**Gap between filled and empty levels and maximum atomic spin moment for tin-doped crystals that contain oxygen**

I calculated the gap between filled and empty levels and maximum atomic spin moment for 10 tin-doped crystals that contain oxygen with PBE, using VASP 6.6.1, and list the results below.

```
crystal    crystal structure                             defect  gap between filled and empty levels (eV)  max. spin moment of an atom (μB)
KSbO3                    R-3         Sn-doped, cell of 40 atoms                                     0.000                             0.109
Li2NbAsO6                 R3         Sn-doped, cell of 40 atoms                                     0.000                             0.126
Sc2AlInO6                 R3         Sn-doped, cell of 40 atoms                                     0.000                             0.309
MnFe2O4             I4_1/amd         Sn-doped, cell of 28 atoms                                     0.000                             3.925
CrAl3O6                   R3         Sn-doped, cell of 40 atoms                                     0.000                             3.043
Al2O3                   R-3c         Sn-doped, cell of 40 atoms                                     0.048                             0.358
ScBiO3                   R3c         Sn-doped, cell of 30 atoms                                     0.088                             0.273
Sc2AlGaO6                 R3         Sn-doped, cell of 40 atoms                                     0.184                             0.333
LuAl2BiO6                 R3         Sn-doped, cell of 40 atoms                                     0.323                             0.341
V2MoO8                     –  Sn-doped, sheet, cell of 33 atoms                                     0.600                             0.750
```

The maximum atomic spin moment and the gap between filled and empty levels do not follow each other in any clear way here.